# The formation energies of crystals that contain hafnium

The following table lists 12 crystals that contain hafnium together with their formation energies, values that were obtained from PBE calculations carried out in GPAW 26.7.0. It should be kept in mind that the mean atomic mass is determined by the formula and is not an outcome of the calculations.

| crystal | structure | mean atomic mass (u) | formation energy (eV/atom) |
|---|---|---|---|
| HfSi5Ge6 | Cm | 62.9 | 0.17 |
| HfAlFe2Sb | I4mm | 87.8 | -0.07 |
| HfSi | P6_3/mmc | 103.3 | -0.16 |
| HfCo6Ge6 | P6/mmm | 74.5 | -0.30 |
| ZrHf2BC2 | P3m1 | 80.5 | -0.80 |
| HfNb4N5 | I4/m | 62.0 | -1.19 |
| ZrHfTiN3 | P-6m2 | 59.9 | -1.61 |
| Hf2TiN3 | C2/m | 74.5 | -1.66 |
| Zr2Hf3N5 | C2/m | 78.8 | -1.72 |
| Hf2SiGeO8 | C222 | 48.8 | -2.63 |
| Ce3HfO8 | P4/mmm | 60.6 | -3.37 |
| ZrHfO4 | P2_1 | 55.6 | -3.44 |

Within this set, HfSi5Ge6 has the highest formation energy, at 0.17 eV/atom, whereas ZrHfO4 has the lowest formation energy, at -3.44 eV/atom. On the whole, crystals with a higher mean atomic mass also tend to have a higher formation energy, although the tendency is not without exceptions. An exception can be seen in ZrHf2BC2 compared with HfSi5Ge6, since ZrHf2BC2 has a higher mean atomic mass (80.5 u as opposed to 62.9 u) but a lower formation energy (-0.80 eV/atom as opposed to 0.17 eV/atom). For the 3 crystals that contain oxygen, the formation energy averages -3.15 eV/atom, whereas for the remaining crystals it averages -0.82 eV/atom.